# Density, mean nearest-neighbour distance and net spin moment per atom of crystals that contain cobalt

Let's look at 7 crystals that contain cobalt. We use VASP with TPSS to calculate their density, mean nearest-neighbour distance and net spin moment per atom, and the table sums them up. Unlike the other columns, the mean atomic mass follows from the formula rather than from the calculations.

<table>
<tr><th>crystal</th><th>mean atomic mass (u)</th><th>density (g/cm³)</th><th>mean nearest-neighbour distance (Å)</th><th>net moment per atom (μB)</th></tr>
<tr><td>Mn2CoPd (P4/mmm)</td><td>68.8</td><td>8.70</td><td>2.54</td><td>2.276</td></tr>
<tr><td>Mn2CoPt (P4/mmm)</td><td>91.0</td><td>11.49</td><td>2.54</td><td>2.257</td></tr>
<tr><td>Mn2CoNi (P4/mmm)</td><td>56.9</td><td>8.01</td><td>2.47</td><td>2.234</td></tr>
<tr><td>FeCo3 (Cu3Au type)</td><td>58.2</td><td>8.92</td><td>2.48</td><td>1.876</td></tr>
<tr><td>CoAu (P4/mmm)</td><td>128.0</td><td>14.81</td><td>2.72</td><td>0.925</td></tr>
<tr><td>CoNi4PdPt2 (Pmmm)</td><td>98.8</td><td>13.19</td><td>2.54</td><td>0.723</td></tr>
<tr><td>Co3Rh3W2 (Amm2)</td><td>106.7</td><td>13.83</td><td>2.57</td><td>0.238</td></tr>
</table>

The table shows a clear tendency. Crystals whose mean atomic mass is higher mostly have a mean nearest-neighbour distance that is larger too. Of all these crystals, Mn2CoNi shows the smallest mean nearest-neighbour distance at 2.47 Å, while CoAu reaches 2.72 Å, the largest mean nearest-neighbour distance here.